Calculated values of the volume per atom, lattice parameter c and formation energy are presented for 7 crystals of space group P6_3/mcm that contain antimony. The calculations were carried out with MACE at the MACE-MPA-0 level.

```
crystal   volume per atom (Å³)  c (Å)  formation energy (eV/atom)
Zr5SiSb3                21.084   5.82                       -0.81
Zr5Bi3Sb                23.363   6.08                       -0.44
Zr5Sb3As                21.360   5.93                       -0.85
Sc5PtSb3                21.746   6.00                       -0.93
Sc5FeSb3                21.473   5.95                       -0.67
Sc5NiSb3                21.265   5.95                       -0.79
Sc5CoSb3                21.292   5.94                       -0.74
```

On the whole, the data show a positive tendency, with a larger lattice parameter c mostly found alongside a larger volume per atom. Comparing Zr5Sb3As with Sc5NiSb3 illustrates a departure from the trend. With a volume per atom of 21.360 Å³ against 21.265 Å³, Zr5Sb3As might be expected to follow the pattern, yet its lattice parameter c of 5.93 Å is smaller than the 5.95 Å found for Sc5NiSb3.